Using VASP 6.6.1 with SCAN, we computed the band gaps of 8 crystals of 5 elements. The results are listed in the table. For the geometry, structures that had previously been relaxed with PBE were used. The mean atomic mass in the table was not a result of the calculations but followed directly from the formula of each crystal.

| crystal | mean atomic mass (u) | band gap (eV) |
|---|---|---|
| ZnCdHg4Te4S2 (P3m1) | 129.6 | 0.000 |
| LuYIr6BC3 (P-6m2) | 122.0 | 0.000 |
| CsCrAsPTe7 (P1) | 107.6 | 0.400 |
| Ta2Nb2TeC2S (Pmm2) | 91.4 | 0.000 |
| Al3Ga3Sb3As2P (P31m) | 69.7 | 0.457 |
| Hf4SiGeSn2O16 (Pmmm) | 54.5 | 2.418 |
| Sr4Zr2SnPbO12 (P4/m) | 52.5 | 2.124 |
| SrLi8MgB4O12 (P2/m) | 15.5 | 5.053 |

When the crystals were compared, those with a higher mean atomic mass mostly had a smaller band gap. An exception to this was CsCrAsPTe7: its mean atomic mass (107.6 u) was higher than that of Ta2Nb2TeC2S (91.4 u), but its band gap (0.400 eV) was larger than that of Ta2Nb2TeC2S (0.000 eV). Splitting the table into the 3 crystals that contain oxygen and the rest gave a mean band gap of 3.198 eV for the first group and 0.171 eV for the second.